Using the unnamed code, the elastic constant C12, band gap and longitudinal speed of sound of the 13 crystals that contain barium collected in this table were computed with HSE06.

| crystal | structure | C12 (GPa) | band gap (eV) | longitudinal speed of sound (km/s) |
|---|---|---|---|---|
| KBaV2O6 | Fm-3m | 129.2 | 0.0 | 8.31 |
| BaMgSi3 | I-4m2 | 38.5 | 0.0 | 4.40 |
| BaMgAl3 | I-4m2 | 27.5 | 0.0 | 5.52 |
| Ba2TiTaO6 | Fm-3m | 112.7 | 0.0 | 6.54 |
| Ba6SiGeO2 | P4/mmm | 21.8 | 0.0 | 3.94 |
| BaAuSi2Ge | I4mm | 46.3 | 0.0 | 4.43 |
| Ba3GaO | Pm-3m | 25.7 | 0.0 | 3.26 |
| BaMgGa3 | I-4m2 | 28.8 | 0.0 | 4.23 |
| BaSr3Sb2O | I4mm | 24.3 | 1.4 | 3.89 |
| BaCa3Sb2O | I4mm | 29.1 | 1.4 | 4.13 |
| Ba2ZrPdO6 | Fm-3m | 90.0 | 2.9 | 6.63 |
| BaO | NiAs type | 65.3 | 3.8 | 4.26 |
| Ba2TaGaO6 | Fm-3m | 131.8 | 5.6 | 6.10 |

There is a general tendency for the longitudinal speed of sound to be higher where the elastic constant C12 is higher. One deviation concerns BaO and BaMgAl3, where the elastic constant C12 is higher for BaO (65.3 GPa, compared with 27.5 GPa for BaMgAl3) but the longitudinal speed of sound of BaO (4.26 km/s) is lower than that of BaMgAl3 (5.52 km/s). Another exception concerns Ba3GaO and Ba6SiGeO2: Ba3GaO has the higher elastic constant C12 of the two (25.7 GPa versus 21.8 GPa), yet its longitudinal speed of sound (3.26 km/s) is lower than that of Ba6SiGeO2 (3.94 km/s). Across the table, the longitudinal speed of sound ranges from 3.26 km/s for Ba3GaO to 8.31 km/s for KBaV2O6.